# Calculated maximum shift of a host atom, defect formation energy and maximum gap near the Fermi level of oxygen vacancies

CP2K 2026.2 calculations with PBE+D3(BJ) gave the maximum shift of a host atom, defect formation energy and maximum gap near the Fermi level of the 8 oxygen vacancies tabulated below.

```
crystal	crystal structure	defect	max. shift of a host atom (Å)	defect formation energy (eV)	max. gap near the Fermi level (eV)
Li2CdSiO4	C2/m	O vacancy (5-fold site), −2.4% biaxial strain in the (001) plane, cell of 23 atoms	0.792	5.337	1.29
Si2GeSnO8	Cmmm	O vacancy (next to 1 Ge and 2 Si), cell of 23 atoms	0.760	4.130	2.69
SiGeO4	C222_1	O vacancy (site 2 of 2), cell of 23 atoms	0.440	3.777	4.45
RbKSn2O3	R-3m	O vacancy, +1% biaxial strain in the (0001) plane, cell of 27 atoms	0.317	3.721	0.35
GeSnO4	Cmmm	O vacancy (next to 1 Ge and 2 Sn), cell of 23 atoms	0.208	3.467	1.34
SiGe3O8	C2	O vacancy (site 3 of 4), cell of 23 atoms	0.364	2.823	3.66
SiO2	Pbcn	O vacancy, cell of 23 atoms	0.089	2.461	3.11
CuAuO	Cmme	O vacancy, cell of 23 atoms	0.432	0.556	0.57
```

As a rule, the defect formation energy is higher where the maximum shift of a host atom is larger. The O vacancy in CuAuO is an exception: its maximum shift of a host atom is larger than that of the O vacancy in GeSnO4 (0.432 Å against 0.208 Å), yet its defect formation energy is lower (0.556 eV against 3.467 eV).

Of these crystals, the O vacancy in Li2CdSiO4 has the highest defect formation energy, at 5.337 eV, and the O vacancy in CuAuO the lowest defect formation energy, at 0.556 eV. For the O vacancy in SiGeO4 the maximum shift of a host atom is 0.440 Å and the defect formation energy is 3.777 eV. For the O vacancy in CuAuO they are 0.432 Å and 0.556 eV, so only the defect formation energy differs clearly.

Defect energies are for neutral defects, with atoms exchanged with the pure elements.